### Bismuth vacancies: defect formation energy, outward shift of the neighbours and maximum shift of a host atom

Each row is one of 11 bismuth vacancies. The columns give the defect formation energy, outward shift of the neighbours and maximum shift of a host atom. These are calculated values (r2SCAN, the unnamed code).

| crystal | crystal structure | defect | defect formation energy (eV) | mean outward shift of neighbours (Å) | max. shift of a host atom (Å) |
|---|---|---|---|---|---|
| GeBi2O5 | Cmc2_1 | Bi vacancy, cell of 31 atoms | 7.26 | 0.40 | 0.9 |
| Bi3SbTe6 | – | Bi vacancy (site 3 of 3), sheet, cell of 19 atoms | 2.19 | 0.26 | 2.7 |
| LaNiBi | half-Heusler | Bi vacancy, cell of 23 atoms | 3.57 | 0.23 | 0.2 |
| Mg2BiO4 | spinel | Bi vacancy, cell of 27 atoms | 7.39 | 0.23 | 0.2 |
| Na3Bi | P6_3/mmc | Bi vacancy, cell of 23 atoms | 1.86 | 0.17 | 0.2 |
| Bi2Sb2Te5Se | Cm | Bi vacancy (next to 2 Se and 4 Te), cell of 29 atoms | 1.98 | 0.17 | 0.7 |
| Bi2Se | P-3m1 | Bi vacancy (site 2 of 4), cell of 35 atoms | 1.10 | 0.16 | 1.3 |
| NaTi2BiO6 | R3 | Bi vacancy, cell of 39 atoms | 5.59 | 0.10 | 0.4 |
| YPdBi | half-Heusler | Bi vacancy, cell of 23 atoms | 3.80 | 0.08 | 0.1 |
| BaSrBiCl | P4/mmm | Bi vacancy, cell of 31 atoms | 2.94 | 0.01 | 0.1 |
| Nb6BiSb | Pm-3 | Bi vacancy, cell of 31 atoms | 4.32 | -0.06 | 0.1 |

As a rule, a larger maximum shift of a host atom comes with a larger outward shift of the neighbours. There may be exceptions. Take the Bi vacancy in Bi2Se and the Bi vacancy in LaNiBi. The maximum shift of a host atom of the Bi vacancy in Bi2Se is larger (1.3 Å vs. 0.2 Å), but its outward shift of the neighbours is smaller (0.16 Å vs. 0.23 Å). This goes against the trend. The mean maximum shift of a host atom is 1.2 Å for the 3 crystals that contain antimony. It is 0.4 Å for the remaining crystals.

We treat neutral defects only. The energies assume exchange of atoms with the pure elements.